The table below lists the volume per atom, Debye temperature, bulk modulus and longitudinal speed of sound of 10 crystals of space group P-43m, all calculated with PET-OMat-S in UPET.

| crystal | volume per atom (Å³) | elastic Debye temperature (K) | bulk modulus (GPa) | longitudinal speed of sound (km/s) |
|---|---|---|---|---|
| PdPtSi | 15.70 | 219.69 | 171.62 | 4.279 |
| Li4Ga4Si3Ge | 17.17 | 441.47 | 63.78 | 5.747 |
| Zr4Ni3PdSn4 | 19.93 | 354.86 | 120.73 | 5.171 |
| Si3Ge4Sn | 23.73 | 364.57 | 62.96 | 5.301 |
| MgCd3S4 | 25.35 | 243.76 | 53.76 | 4.418 |
| Cd4TeS3 | 28.53 | 194.16 | 47.18 | 3.717 |
| Mn3CdTe4 | 33.23 | 164.68 | 36.98 | 3.294 |
| Cd4Te3S | 33.61 | 162.28 | 37.85 | 3.218 |
| Hg4Te3Se | 35.37 | 141.25 | 34.67 | 2.693 |
| Rb4MoSe4 | 38.34 | 135.63 | 13.37 | 2.494 |

For volume per atom, the extremes are Rb4MoSe4 at 38.34 Å³ and PdPtSi at 15.70 Å³, the former being the largest and the latter the smallest in the set. On the whole, crystals with a higher bulk modulus have a smaller volume per atom. The tendency is not without exceptions. It does not hold for Zr4Ni3PdSn4 against Li4Ga4Si3Ge: bulk modulus 120.73 GPa against 63.78 GPa, but volume per atom 19.93 Å³ against 17.17 Å³, so the volume per atom of Zr4Ni3PdSn4 is larger.